Here we present change in volume per atom and distance to the site's neighbours for 17 point defects in crystals that contain aluminium, all calculated with r2SCAN in VASP 6.6.1.

```json
[
  {"crystal": "Na3AlP2", "crystal structure": "Ibam", "defect": "25% Te", "change in volume (%)": 10.263, "mean distance to neighbours (Å)": 2.84},
  {"crystal": "Hf2Ti2AlN3", "crystal structure": "P6_3/mmc", "defect": "16.7% As", "change in volume (%)": 7.385, "mean distance to neighbours (Å)": 2.69},
  {"crystal": "Ti3Al2Mo3C4", "crystal structure": "P3m1", "defect": "25% Sn", "change in volume (%)": 1.977, "mean distance to neighbours (Å)": 2.99},
  {"crystal": "Al7InP4N4", "crystal structure": "Cm", "defect": "14.3% Ge", "change in volume (%)": 1.903, "mean distance to neighbours (Å)": 2.18},
  {"crystal": "Al", "crystal structure": "fcc", "defect": "Hg-doped, cell of 27 atoms", "change in volume (%)": 1.732, "mean distance to neighbours (Å)": 2.88},
  {"crystal": "LaYAl2O6", "crystal structure": "R32", "defect": "Ba-doped, cell of 40 atoms", "change in volume (%)": 1.718, "mean distance to neighbours (Å)": 2.58},
  {"crystal": "Al4AsP3", "crystal structure": "I-42m", "defect": "Sn-doped, −0.5% biaxial strain in the (001) plane, cell of 32 atoms", "change in volume (%)": 1.649, "mean distance to neighbours (Å)": 2.61},
  {"crystal": "Al3As2P", "crystal structure": "Imm2", "defect": "Cd-doped, cell of 30 atoms", "change in volume (%)": 1.357, "mean distance to neighbours (Å)": 2.58},
  {"crystal": "TiTaAl6", "crystal structure": "P4/mmm", "defect": "Sn-doped, cell of 32 atoms", "change in volume (%)": 1.258, "mean distance to neighbours (Å)": 2.88},
  {"crystal": "Ta3AlC2", "crystal structure": "P6_3/mmc", "defect": "16.7% Cd", "change in volume (%)": 1.097, "mean distance to neighbours (Å)": 3.01},
  {"crystal": "TiAlRu2", "crystal structure": "Heusler", "defect": "12.5% Nb", "change in volume (%)": 1.040, "mean distance to neighbours (Å)": 2.63},
  {"crystal": "Al2Ga2As3P", "crystal structure": "P-4m2", "defect": "Se-doped, cell of 32 atoms", "change in volume (%)": 0.988, "mean distance to neighbours (Å)": 2.55},
  {"crystal": "YSc3Al2N6", "crystal structure": "Pmm2", "defect": "8.33% O", "change in volume (%)": -0.386, "mean distance to neighbours (Å)": 2.26},
  {"crystal": "AlGa3In2Sb6", "crystal structure": "P3m1", "defect": "S-doped, cell of 36 atoms", "change in volume (%)": -0.479, "mean distance to neighbours (Å)": 2.58},
  {"crystal": "Al3CoCuIr", "crystal structure": "P4mm", "defect": "Si-doped, cell of 24 atoms", "change in volume (%)": -0.583, "mean distance to neighbours (Å)": 2.51},
  {"crystal": "Al3Ni", "crystal structure": "Pmmm", "defect": "Zn-doped, cell of 32 atoms", "change in volume (%)": -0.674, "mean distance to neighbours (Å)": 2.71},
  {"crystal": "Al4Ni2AgRu", "crystal structure": "R-3m", "defect": "25% Si", "change in volume (%)": -1.732, "mean distance to neighbours (Å)": 2.71}
]
```

Here the distance to the site's neighbours and the change in volume per atom appear largely unrelated. The change in volume per atom ranges from −1.732 % for Al4Ni2AgRu with 25% Si to 10.263 % for Na3AlP2 with 25% Te.